The table lists the bulk modulus, density, elastic constant C33 and elastic constant C11 of 11 crystals that contain selenium, calculated with PBE+D3(BJ) in VASP.

```
crystal     structure  bulk modulus (GPa)  density (g/cm³)  C33 (GPa)  C11 (GPa)
As2Te2Se          R3m                51.3              6.4       61.2        104
TaSe2       CdI2 type                48.6              8.9       61.6        149
ScSbSe3           R3m                40.5              5.4       58.7         91
GeSn3Se4S4       P3m1                36.2              5.2       31.9        118
HfSnSe3S         P3m1                36.1              6.5       38.8        118
Sn3Se4S2           R3                34.7              5.5       30.9        109
Al4SeS3          P3m1                33.9              2.7       38.7        107
Ga2SeS            R3m                32.7              4.5       35.5        103
Ga2TeSe           R3m                29.4              5.3       35.9         80
Al2TeSe           R3m                28.0              3.9       34.0         81
InSe              R3m                27.0              5.5       34.1         64
```

No crystal in the table exceeds the bulk modulus of As2Te2Se, which is 51.3 GPa, and none falls below that of InSe, which is 27.0 GPa. There is a general tendency for the bulk modulus to be higher where the elastic constant C11 is higher. The tendency does not hold for HfSnSe3S and As2Te2Se. The elastic constant C11 of HfSnSe3S, 118 GPa, is higher than that of As2Te2Se, 104 GPa, but its bulk modulus, 36.1 GPa, is lower than the 51.3 GPa of As2Te2Se.